The table below lists the maximum shift of a host atom, defect formation energy and outward shift of the neighbours of 8 oxygen vacancies in crystals that contain oxygen, all calculated with SevenNet-l3i5 in SevenNet 0.13.0.

| crystal | crystal structure | defect | max. shift of a host atom (Å) | defect formation energy (eV) | mean outward shift of neighbours (Å) |
|---|---|---|---|---|---|
| Li3TaO4 | I-43m | O vacancy (next to 3 Li and 3 Ta), cell of 31 atoms | 0.13 | 6.25 | 0.029 |
| NaGdO2 | I4_1/amd | O vacancy, cell of 31 atoms | 0.12 | 6.85 | 0.009 |
| Mg2Zn3CdO6 | P3m1 | O vacancy (site 2 of 6), cell of 47 atoms | 0.22 | 3.86 | −0.005 |
| MgZnO2 | P4/mmm | O vacancy (next to 4 Mg and 2 Zn), cell of 31 atoms | 0.29 | 5.64 | −0.044 |
| KPd2O3 | R-3m | O vacancy, cell of 23 atoms | 0.24 | 2.12 | −0.105 |
| SiO2 | C2 | O vacancy (site 2 of 8), cell of 23 atoms | 0.35 | 5.70 | −0.217 |
| TiSiO4 | F-43m | O vacancy, cell of 23 atoms | 0.30 | 5.76 | −0.232 |
| TiSi2O6 | C222 | O vacancy (next to 1 Si and 1 Ti), cell of 35 atoms | 0.34 | 5.68 | −0.278 |

The O vacancy in SiO2 has the largest maximum shift of a host atom in the table, 0.35 Å, and the O vacancy in NaGdO2 the smallest maximum shift of a host atom, 0.12 Å. Where the outward shift of the neighbours is larger, the maximum shift of a host atom is usually smaller. The trend is not without exceptions. The outward shift of the neighbours of the O vacancy in Li3TaO4 is larger than that of the O vacancy in NaGdO2, 0.029 Å compared with 0.009 Å, but the maximum shift of a host atom of the O vacancy in Li3TaO4 is larger: 0.13 Å against 0.12 Å. Those 3 crystals that contain silicon come out at 0.33 Å for the mean maximum shift of a host atom, and the remaining crystals at 0.20 Å. Energies are quoted for neutral defects, with the pure elements serving as the source and sink of atoms.